Computed minimum direct gap and effective electron mass across sheets that contain oxygen

I run rev-vdW-DF2 calculations in Quantum ESPRESSO for 11 sheets that contain oxygen, and the table shows the resulting minimum direct gap and effective electron mass.

```
crystal	form	minimum direct gap (eV)	electron mass (mₑ)
As3H5O10	2 layers	3.197	0.6
V2Sn3O8	single layer	2.227	1.4
LiSbO2	2 layers	2.172	0.4
WMoO6	single layer	2.140	0.5
Hg2MoO4	2 layers	2.119	0.5
WMo3O12	single layer	2.070	0.3
MgSnO2	3 layers	1.921	0.5
CdH2O2	4 layers	1.797	0.3
BiIO	2 layers	1.778	0.2
Tl4O3	single layer	1.271	0.3
ZnPtO2	single layer	1.257	0.2
```

- Crystals with a larger effective electron mass mostly have a larger minimum direct gap as well, though not without exception.
- Compare Hg2MoO4 with LiSbO2. The effective electron mass is 0.5 mₑ for Hg2MoO4 and 0.4 mₑ for LiSbO2. The minimum direct gap is 2.119 eV and 2.172 eV. So Hg2MoO4 has the larger effective electron mass and yet the smaller minimum direct gap.
- The minimum direct gap is largest for As3H5O10, at 3.197 eV, and smallest for ZnPtO2, at 1.257 eV.